Listed here are band gap on the k-point mesh, formation energy and net spin moment per atom for 11 crystals that contain iron. The values were obtained from calculations with PBE+U in VASP 6.6.1. Gaps under 0.1 eV are given as zero.

```json
[
  {"crystal": "GdFe2SiC", "structure": "Cmcm", "gap on the k-point mesh (eV)": 0.0, "formation energy (eV/atom)": -0.478, "net moment per atom (μB)": 1.23},
  {"crystal": "GdFe8AsP4", "structure": "Pmmn", "gap on the k-point mesh (eV)": 0.0, "formation energy (eV/atom)": -0.553, "net moment per atom (μB)": 0.24},
  {"crystal": "Ca4Mn2Fe7O17", "structure": "P1", "gap on the k-point mesh (eV)": 0.0, "formation energy (eV/atom)": -2.179, "net moment per atom (μB)": 0.53},
  {"crystal": "GdAl6Fe6", "structure": "Immm", "gap on the k-point mesh (eV)": 0.0, "formation energy (eV/atom)": -0.371, "net moment per atom (μB)": 0.22},
  {"crystal": "VFe5O8", "structure": "C2/m", "gap on the k-point mesh (eV)": 1.6, "formation energy (eV/atom)": -1.779, "net moment per atom (μB)": 0.36},
  {"crystal": "Ca5V3Fe2O14", "structure": "P1", "gap on the k-point mesh (eV)": 1.9, "formation energy (eV/atom)": -2.738, "net moment per atom (μB)": 0.04},
  {"crystal": "ScFe2BiO6", "structure": "R3", "gap on the k-point mesh (eV)": 2.3, "formation energy (eV/atom)": -2.216, "net moment per atom (μB)": 0.00},
  {"crystal": "K4CdFe3F12", "structure": "R-3m", "gap on the k-point mesh (eV)": 2.5, "formation energy (eV/atom)": -2.744, "net moment per atom (μB)": 0.20},
  {"crystal": "Li4Al3FeO8", "structure": "R-3m", "gap on the k-point mesh (eV)": 2.6, "formation energy (eV/atom)": -2.785, "net moment per atom (μB)": 0.31},
  {"crystal": "Fe3PO7", "structure": "R3m", "gap on the k-point mesh (eV)": 2.7, "formation energy (eV/atom)": -2.047, "net moment per atom (μB)": 0.00},
  {"crystal": "CsLi3Fe4F12", "structure": "Pm", "gap on the k-point mesh (eV)": 3.6, "formation energy (eV/atom)": -2.731, "net moment per atom (μB)": 0.00}
]
```

The 3 crystals that contain gadolinium have a mean net spin moment per atom of 0.56 μB, against 0.18 μB for the remaining crystals. In general, the band gap on the k-point mesh is smaller where the net spin moment per atom is larger. Not all crystals follow this pattern. For Li4Al3FeO8, the net spin moment per atom is 0.31 μB and thus larger than the 0.04 μB of Ca5V3Fe2O14, while the band gap on the k-point mesh of Li4Al3FeO8 (2.6 eV) is larger than that of Ca5V3Fe2O14 (1.9 eV).